My calculations with PBE in FLEUR gave the minimum direct gaps of the 8 crystals of space group R-3m shown in the table. The atomic positions and cell shapes come from a relaxation that I had done before with PBEsol. The column with the mean atomic mass only depends on the formula, so it is not a calculated result.

```
crystal   mean atomic mass (u)  minimum direct gap (eV)
MgO                         20                      4.1
CaPbTe2                    126                      1.5
LiGaS2                      35                      1.6
CuScO2                      35                      2.2
Na3Li2F5                    18                      7.0
CdPbSe2                    119                      0.8
CaSnS2                      56                      1.2
RbScS2                      49                      2.5
```

The minimum direct gap ranges from 0.8 eV for CdPbSe2 to 7.0 eV for Na3Li2F5. There is a rough trend in the table. The crystals with a larger minimum direct gap usually have a lower mean atomic mass. For RbScS2 and LiGaS2, the relation is reversed. The minimum direct gap of RbScS2 is larger (2.5 eV against 1.6 eV), but its mean atomic mass is higher (49 u against 35 u).